Minimum direct gap, density and volume per atom in crystals of three elements

This table gives calculated minimum direct gap, density and volume per atom of 10 crystals of three elements. The calculations were done with r2SCAN in GPAW 26.7.0. The mean atomic mass needs no calculation, since it follows from each formula.

| crystal | minimum direct gap (eV) | density (g/cm³) | volume per atom (Å³) | mean atomic mass (u) |
|---|---|---|---|---|
| GaBP2 (R3m) | 1.4 | 3.7 | 16.050 | 35.62 |
| MgZnS2 (P4/mmm) | 1.4 | 3.8 | 16.931 | 38.45 |
| NiSi3P4 (I-42m) | 0.6 | 3.2 | 17.398 | 33.36 |
| RbNaH2 (P4/mmm) | 2.5 | 2.1 | 21.389 | 27.62 |
| TiGeO4 (F-43m) | 4.9 | 2.2 | 22.770 | 30.75 |
| Zr2As2S (P-3m1) | 1.1 | 5.0 | 24.154 | 72.87 |
| TaCu3Te4 (P-43m) | 1.8 | 6.9 | 26.501 | 110.25 |
| ZrHfSe4 (I-4m2) | 0.7 | 6.1 | 26.779 | 97.60 |
| CsAu3S2 (P-3m1) | 2.6 | 7.2 | 30.127 | 131.32 |
| CsGeI3 (Pnma) | 2.6 | 4.6 | 42.209 | 117.25 |

For most crystals, the larger the volume per atom, the higher the mean atomic mass. Compare RbNaH2 and GaBP2. With 21.389 Å³, the volume per atom of RbNaH2 is larger than the 16.050 Å³ of GaBP2, yet its mean atomic mass, 27.62 u, is lower than 35.62 u. CsGeI3 and GaBP2 mark the two ends of the range in volume per atom, with 42.209 Å³ and 16.050 Å³.